Crystals of space group P-6m2 that contain germanium and their calculated maximum atomic spin moments

This brief covers 12 crystals of space group P-6m2 that contain germanium. Their maximum atomic spin moments, as listed in the table, were calculated with r2SCAN in VASP 6.6.1. All calculations start from geometries previously relaxed with PBE. Mean atomic mass is included as a quantity fixed by the formula, independent of the calculations.

| crystal | max. spin moment of an atom (μB) | mean atomic mass (u) |
|---|---|---|
| MgCo4Ge | 1.9 | 55 |
| AlCo4Ge | 1.8 | 56 |
| YMn6Si3Ge2Sn | 2.4 | 59 |
| Co8SiGe3 | 1.8 | 60 |
| MnFeNi2Ge2 | 3.6 | 62 |
| InCo4Ge | 1.9 | 71 |
| YMn6SiGe2Sn3 | 2.6 | 73 |
| Ru4SiGe | 1.1 | 84 |
| Ru8SiGe3 | 1.4 | 88 |
| NdGaGe | 2.9 | 96 |
| GdGaGe | 6.8 | 100 |
| Ru6GePb | 0.9 | 111 |

The maximum atomic spin moment ranges from 0.9 μB for Ru6GePb to 6.8 μB for GdGaGe. Comparing maximum atomic spin moment with mean atomic mass across the table reveals no clear trend. Of the crystals listed, 3 contain ruthenium. Their mean maximum atomic spin moment is 1.1 μB, while that of the others is 2.9 μB.